The following table contains calculated values: the c-axis phonon-limited hole mobility at 300 K, Debye temperature, elastic constant C12 and electronic permittivity of 6 crystals that contain beryllium, obtained with PBEsol in Quantum ESPRESSO. Mobilities combine HSE06 bands (VASP) with GGA electron–phonon couplings (Quantum ESPRESSO).

| crystal | structure | c-axis phonon-limited hole mobility at 300 K (cm²/(V s)) | elastic Debye temperature (K) | C12 (GPa) | electronic relative permittivity |
|---|---|---|---|---|---|
| BeTe | wurtzite | 525.1 | 331 | 36 | 7.57 |
| ZnBeTeSe | P3m1 | 91.5 | 299 | 42 | 7.43 |
| BeSe | wurtzite | 196.8 | 450 | 49 | 6.12 |
| ZnBeS2 | P3m1 | 36.6 | 466 | 57 | 5.70 |
| MgBeSe2 | P3m1 | 14.0 | 300 | 39 | 5.56 |
| BeS | wurtzite | 128.3 | 709 | 58 | 5.40 |

A tendency can be seen in the table: a higher electronic permittivity mostly comes with a lower elastic constant C12. BeSe and MgBeSe2 form an exception: with electronic permittivity values of 6.12 and 5.56, the elastic constant C12 of BeSe (49 GPa) is higher than that of MgBeSe2 (39 GPa). BeTe shows the highest electronic permittivity in the table (7.57), while the lowest belongs to BeS (5.40).